Listed below are the surface energy and minimum direct gap of 9 films with (100) faces, as obtained from calculations at the r2SCAN+D3(BJ) level with the unnamed plane-wave code.

| crystal | crystal structure | film | surface energy (J/m²) | minimum direct gap (eV) |
|---|---|---|---|---|
| Ag2SnSeS2(100) | Cmc2_1 | 18.3 Å | 0.334 | 0.917 |
| V2O5(100) | Pmmn | 5.3 Å | 0.494 | 2.790 |
| SrO2(100) | Cmcm | 5.2 Å | 0.512 | 3.027 |
| ZnP2(100) | Pna2_1 | 13.8 Å | 0.797 | 1.884 |
| ZnO(100) | P4_2/mnm | 5.5 Å | 0.874 | 1.811 |
| Zn2GeSnAs4(100) | I-4 | 5.7 Å | 0.957 | 0.234 |
| KLaHf2O6(100) | I-42m | 8.5 Å | 1.503 | 4.198 |
| Ga2O3(100) | Pbcn | 11.0 Å | 1.609 | 3.020 |
| SnO2(100) | rutile | 9.7 Å | 1.658 | 2.288 |

The data do not indicate a systematic dependence of the minimum direct gap on the surface energy. Among the crystals in the table, SnO2(100) has the highest surface energy, at 1.658 J/m², and Ag2SnSeS2(100) has the lowest surface energy, at 0.334 J/m².